The table lists band gap and volume per atom for 15 crystals that contain scandium, calculated at the LDA level with VASP. The mean atomic mass is not a calculated result but follows from the formula.

```
crystal,mean atomic mass (u),band gap (eV),volume per atom (Å³)
ScAl2BN4 (P3m1),20.72,1.951,10.1
ScN (P6_3/mmc),29.48,0.219,12.9
Sc4GaN5 (R-3m),31.96,0.186,10.6
MgSc4CdS8 (F-43m),40.93,0.960,20.9
Sc2InN3 (Immm),41.13,1.004,11.4
Sc2CdS4 (Aem2),47.22,2.172,24.5
Sc2CdS4 (spinel),47.22,0.657,21.2
YScIn2N4 (P4mm),52.44,0.431,12.4
ScTi6Ta (P-6m2),64.14,0.000,16.9
Sc2Ru2AsP (P-6),66.32,0.000,14.9
ScNi2Sb (Heusler),71.03,0.000,14.3
ScRu (CsCl type),73.01,0.000,15.5
Sc2GeTe3S (Imm2),82.49,0.000,25.7
LiScAuSn (F-43m),91.89,0.000,17.6
La2ScHf (Pmm2),125.32,0.000,26.1
```

The 3 crystals that contain cadmium have a mean band gap of 1.263 eV, the others one of 0.316 eV. In general, the mean atomic mass is lower where the band gap is larger. The tendency does not hold for Sc2CdS4 (Aem2) and ScN. With a larger band gap (2.172 eV against 0.219 eV), Sc2CdS4 (Aem2) still has a higher mean atomic mass (47.22 u against 29.48 u). Sc2CdS4 (spinel) is also an exception: its band gap of 0.657 eV is larger than the 0.186 eV of Sc4GaN5, yet its mean atomic mass of 47.22 u is higher than that of Sc4GaN5 (31.96 u).